For 7 films that contain phosphorus, the band gap and ionisation energy listed here were obtained from calculations with rSCAN, carried out in VASP. Structural relaxation preceded these calculations and was carried out with PBEsol.

| crystal | crystal structure | film | band gap (eV) | ionisation energy (eV) |
|---|---|---|---|---|
| Al2PN(11-20) | R3m | 3.5 Å | 3.076 | 6.187 |
| Al2SbP(11-20) | R3m | 4.1 Å | 2.100 | 5.830 |
| Ga3In2P5(11-20) | R3m | 4.0 Å | 2.053 | 5.795 |
| AlInP2(11-20) | R3m | 8.0 Å | 1.716 | 5.841 |
| Ga2AsP(010) | Cm | 11.7 Å | 1.528 | 5.478 |
| NaLi5P2(11-20) | P3m1 | 10.8 Å | 1.502 | 3.604 |
| Al2AsP(11-20) | R3m | 5.9 Å | 0.511 | 5.714 |

The band gap generally increases with the ionisation energy. Where the ionisation energy is higher, the band gap is for the most part larger too. An exception is found in AlInP2(11-20) and Al2SbP(11-20). The ionisation energy of AlInP2(11-20) is higher (5.841 eV against 5.830 eV), but its band gap, at 1.716 eV, is smaller than that of Al2SbP(11-20), at 2.100 eV. The mean ionisation energy is 5.893 eV for the 4 crystals that contain aluminium, as against 4.959 eV for the rest of the table. The values of ionisation energy lie between 3.604 eV, found for NaLi5P2(11-20), and 6.187 eV, found for Al2PN(11-20). Ga3In2P5(11-20) and Al2AsP(11-20) have nearly the same ionisation energy (5.795 eV and 5.714 eV) but clearly different values of band gap (2.053 eV and 0.511 eV).